## On the outward shift of the neighbours, defect formation energy and maximum shift of a host atom of point defects in crystals that contain aluminium

Below are outward shift of the neighbours, defect formation energy and maximum shift of a host atom of 19 point defects in crystals that contain aluminium, all computed with PET-OMat-S+D3(BJ) using UPET 0.3.1.

```
crystal	crystal structure	defect	mean outward shift of neighbours (Å)	defect formation energy (eV)	max. shift of a host atom (Å)
AlGa5N6	Cm	Al-on-Ga antisite (site 3 of 5), cell of 24 atoms	-0.050	-1.8	0.05
AlGa2In3P6	P3m1	Al-on-In antisite (site 3 of 3), cell of 36 atoms	-0.148	-0.9	0.18
AlGa7Se5S3	P3m1	S-on-Se antisite (site 5 of 5), cell of 48 atoms	-0.052	-0.4	0.05
TiAlIrRu	P4mm	Ti-on-Al antisite, cell of 32 atoms	0.009	0.3	0.07
AlGaInN3	P3m1	In-on-Ga antisite, −1.5% biaxial strain in the (0001) plane, cell of 24 atoms	0.138	1.5	0.16
Y6AlGaC2	Fm-3m	Ga-on-Y antisite, cell of 30 atoms	-0.112	1.5	0.16
Al4Sb3As	P-43m	Sb-on-Al antisite, cell of 32 atoms	0.259	1.6	0.35
Al2O3	R3m	O vacancy (site 2 of 3), cell of 34 atoms	-0.112	1.6	0.70
Sc2AlInN4	P2/m	Al-on-Sc antisite (site 2 of 2), cell of 32 atoms	-0.086	1.6	0.10
GaAlAs2	Cm	As-on-Al antisite (site 1 of 2), −0.8% biaxial strain in the (100) plane, cell of 32 atoms	0.119	2.2	0.13
AlIn4As4P	R3m	As vacancy (site 2 of 4), cell of 29 atoms	-0.319	2.2	0.40
AlIn3S6	R3	S vacancy (site 1 of 2), cell of 29 atoms	-0.075	2.3	1.12
AlAs	zinc blende	Al-on-As antisite, cell of 54 atoms	0.101	2.9	0.10
Al3Ga2AsP4	R3m	Ga-on-P antisite (site 3 of 4), cell of 30 atoms	0.125	3.5	0.15
AlP	zinc blende	P-on-Al antisite, cell of 32 atoms	-0.007	3.9	0.02
Al4Se3S	Cm	Al-on-S antisite, cell of 32 atoms	0.401	4.4	0.53
GaAlP2	Cm	Ga vacancy (site 2 of 2), cell of 31 atoms	-0.091	4.5	0.29
AlGaInP3	Cm	Al vacancy, cell of 35 atoms	-0.271	4.7	0.41
AlGaO3	R3c	Ga vacancy, cell of 39 atoms	0.148	8.9	0.20
```

No clear link between the defect formation energy and the outward shift of the neighbours appears here. Crystals that contain indium (6 in all) average -0.127 Å in outward shift of the neighbours, against 0.057 Å for the remaining ones.

The energies given are for neutral defects and for exchange of atoms with the pure elements.